# Band gaps for a set of crystals with the cubic perovskite structure

Below are band gaps of 7 crystals with the cubic perovskite structure, calculated with LDA using Quantum ESPRESSO. Before these calculations, all structures had been relaxed with PBE. Mean atomic masses come straight from the formulas, not from the calculations.

```
crystal  band gap (eV)  mean atomic mass (u)
SrHfO3            3.67                    63
SrZrO3            3.21                    45
SrTiO3            1.76                    37
BaTiO3            1.67                    47
BaSnO3            0.31                    61
LaTiO3            0.00                    47
BaRuO3            0.00                    57
```

- In SrTiO3 1.76 eV, SrZrO3 3.21 eV, SrHfO3 3.67 eV, only one element changes, going down a group, and the band gap increases every time.
- Sorting the table by band gap leaves the mean atomic mass without any clear pattern.
- A mean band gap of 2.88 eV holds for the 3 crystals that contain strontium, against 0.49 eV for the rest.